## Calculated formation energy, density and volume per atom of crystals of space group Fmmm that contain oxygen

For 13 crystals of space group Fmmm that contain oxygen, the table gives the formation energy, density and volume per atom as we calculate them with MACE-MPA-0, using MACE 0.3.16. Unlike the other columns, the mean atomic mass follows directly from the formula.

```
crystal        mean atomic mass (u)  formation energy (eV/atom)  density (g/cm³)  volume per atom (Å³)
ZrSi4GeSn2O16                 32.07                      -2.283             5.27                10.105
HfSiGe2Sn4O16                 45.11                      -2.082             6.65                11.272
TiTaN2O                       54.57                      -1.361             7.79                11.625
TaAlN2O                       50.39                      -1.044             7.09                11.796
TaSbN2O                       69.34                      -0.806             8.70                13.239
LaTaN2O                       72.77                      -2.044             9.07                13.326
Pd2SeO                        76.95                      -0.290             7.60                16.824
SiGeO4                        27.45                      -2.329             2.31                19.737
Ba2Hf2S3O3                    77.58                      -2.600             6.51                19.798
SnSiO4                        35.13                      -2.125             2.50                23.300
HfSiO4                        45.10                      -3.147             3.12                23.970
ZrSiO4                        30.55                      -3.057             2.08                24.407
Cs3Rb3Br2O2                   84.69                      -1.364             3.79                37.076
```

The density tends to rise with the formation energy: where the formation energy is higher, the density is mostly higher too. TaAlN2O and LaTaN2O go against this tendency: TaAlN2O has the higher formation energy (-1.044 eV/atom against -2.044 eV/atom), yet its density is lower, 7.09 g/cm³ against 9.07 g/cm³. The mean density comes to 8.16 g/cm³ for the 4 crystals that contain nitrogen and to 4.43 g/cm³ for the others.